## Crystals of space group Pmmn: band gaps

The values of band gaps shown here for 10 crystals of space group Pmmn were obtained from calculations with r2SCAN+rVV10, run in VASP. Before these calculations, all structures were relaxed with r2SCAN. The mean atomic mass in the table comes from the formula of each crystal rather than from the calculations.

| crystal | band gap (eV) | mean atomic mass (u) |
|---|---|---|
| ScAlN2 | 1.3 | 24.99 |
| RbV2O5 | 0.5 | 33.42 |
| ScGaN2 | 1.9 | 35.67 |
| ScInN2 | 2.2 | 46.95 |
| HfTiN2 | 0.0 | 63.59 |
| OsC2 | 0.0 | 71.42 |
| Cu3Sn | 0.0 | 77.34 |
| Cd2SeS | 0.2 | 83.96 |
| AlAg3 | 0.0 | 87.65 |
| Hg2SeS | 0.0 | 128.05 |

Crystals with a higher mean atomic mass tend to have a smaller band gap, though not in every case. The comparison of Cd2SeS with HfTiN2 runs against the tendency: the mean atomic mass of Cd2SeS is higher (83.96 u against 63.59 u), whereas its band gap is larger (0.2 eV against 0.0 eV). Averaged over the 3 crystals that contain scandium, the band gap is 1.8 eV, while the remaining crystals average 0.1 eV.